The density, maximum zone-centre phonon frequency without LO shift and formation energy given below for 7 crystals of space group P3m1 come from calculations with PET-OMAD-S in UPET.

```
crystal     density (g/cm³)  max. phonon at Γ, no LO shift (cm⁻¹)  formation energy (eV/atom)
YAlGa2N4              5.108                                 730.3                      −0.924
NbWC                 12.293                                 643.1                      −0.326
In3B3AsP5             4.631                                 701.3                       0.144
Al6Cu3Ir              6.097                                 376.4                      −0.382
Zn6Te2SeS3            5.044                                 320.2                      −0.599
Sc3In2BN6             5.958                                 670.5                      −0.700
CdSnTeSe              5.519                                 147.6                      −0.292
```

Of all the crystals listed, NbWC has the highest density (12.293 g/cm³) and In3B3AsP5 the lowest (4.631 g/cm³). No consistent trend links the maximum zone-centre phonon frequency without LO shift to the density in these data.